**Table: transverse speed of sound, electronic permittivity and elastic constant C13 of crystals that contain calcium**

We ran PBEsol calculations in VASP 6.6.1 for 15 crystals that contain calcium. The table gives the resulting transverse speed of sound, electronic permittivity and elastic constant C13 for each of them.

```
crystal,structure,transverse speed of sound (km/s),electronic relative permittivity,C13 (GPa)
Ca2MgO3,P-3m1,4.83,3.75,67.7
Ca2TaAlO6,P4/mmm,4.43,4.58,96.1
Ca3SeS2,P-3m1,3.55,5.44,37.3
Ca2BrN,R-3m,3.28,5.10,28.6
CaSb2O6,P-31m,3.20,3.61,56.0
CaZn3O4,R-3m,3.15,5.00,108.4
SrCa2As2,P-3m1,2.47,7.51,28.7
Ca2MgTe3,P-3m1,2.37,7.42,29.3
CaZn2O3,I-4m2,2.32,4.33,107.2
SrCa2Te3,P-3m1,2.27,6.67,27.4
SrCa2Sb2,P-3m1,2.09,8.35,24.8
Ca2AuBrO2,R-3m,2.02,4.41,37.6
CaAl2Se4,I-4,2.02,6.07,20.9
Ca2SbI,R-3m,1.97,7.25,17.2
CaLi4Se2I2,P4/mmm,1.82,4.21,18.1
```

On the whole, a higher elastic constant C13 tends to come with a higher transverse speed of sound. CaZn2O3 and Ca3SeS2 go against this tendency. With an elastic constant C13 of 107.2 GPa, CaZn2O3 is above Ca3SeS2 (37.3 GPa), while the transverse speed of sound of CaZn2O3, 2.32 km/s, is lower than that of Ca3SeS2, 3.55 km/s. Of all crystals here, CaLi4Se2I2 comes out with the lowest transverse speed of sound, 1.82 km/s. At the other end is Ca2MgO3, with 4.83 km/s. These calculations say nothing about whether every crystal here can be made, and some are known only on paper.